The following table reports the distance to the site's neighbours and change in volume per atom of 11 point defects in crystals that contain silicon. All values were computed at the PET-MAD-S 1.6 level with UPET.

```
crystal	crystal structure	defect	mean distance to neighbours (Å)	change in volume (%)
Si13Ge3	Cm	7.69% P	2.347	-1.181
Si2Sn	P-3m1	P-doped, cell of 24 atoms	2.526	-0.297
Si3Ge5	P3m1	20% Ga	2.452	0.321
SrSi2	P4_132	Ge-doped, cell of 24 atoms	2.455	0.576
ZrHf2TiSi4	Pm	12.5% Y, +4.5% biaxial strain in the (001) plane	2.836	1.077
Cr3Si	Pm-3n	25% Ga	2.542	1.206
Si3Ge	P-4m2	In-doped, cell of 32 atoms	2.540	1.669
TiSi2	Cmcm	Zr-doped, cell of 30 atoms	2.732	1.931
Si3Ge2	Imm2	Mg-doped, cell of 30 atoms	2.558	2.129
PtSi	Pnma	25% Ag	2.742	2.473
NiSi	P2_13	12.5% Au	2.641	6.404
```

The distance to the site's neighbours ranges from 2.347 Å for Si13Ge3 with 7.69% P to 2.836 Å for ZrHf2TiSi4 with 12.5% Y. The change in volume per atom tends to be larger where the distance to the site's neighbours is larger, although the trend is not strict.

An exception is ZrHf2TiSi4 with 12.5% Y: its distance to the site's neighbours (2.836 Å) is larger than that of Mg-doped Si3Ge2 (2.558 Å), yet its change in volume per atom (1.077 %) is smaller than that of Mg-doped Si3Ge2 (2.129 %). Averaged over the 4 crystals that contain germanium, the distance to the site's neighbours is 2.474 Å, and over the others 2.639 Å.